Films with (100) faces compared by net spin moment per atom and mean nearest-neighbour distance

This table holds calculated values of net spin moment per atom and mean nearest-neighbour distance for 11 films with (100) faces. The calculations used LDA and were run in SIESTA 5.4.2.

```
crystal	crystal structure	film	net moment per atom (μB)	mean nearest-neighbour distance (Å)
VO2(100)	rutile	9.1 Å	0.317	1.82
NaLiFe2As2(100)	–	8 Å, Na at the surface	0.433	2.41
Ni3AuPt(100)	–	8 Å, Au at the surface	0.458	2.46
LiFeAs(100)	–	8 Å, Li at the surface	0.474	2.39
LiFe2AgAs2(100)	–	8 Å, Ag at the surface	0.482	2.41
LiCdFe2As2(100)	–	8 Å, Cd at the surface	0.509	2.43
HfFe2Ni2W(100)	–	8 Å, Fe at the surface	0.516	2.47
Ni3PdPt(100)	–	8 Å, Pd at the surface	0.570	2.44
Ni3Pt2(100)	–	8 Å, Pt at the surface	0.579	2.48
CaMnO3(100)	Pnma	7.9 Å	0.597	1.90
FeNi(100)	Pmmn	6.3 Å	1.657	2.35
```

FeNi(100) reaches the largest net spin moment per atom in the table (1.657 μB), while VO2(100) has the smallest (0.317 μB). We find no clear link between the net spin moment per atom and the mean nearest-neighbour distance for this set of crystals.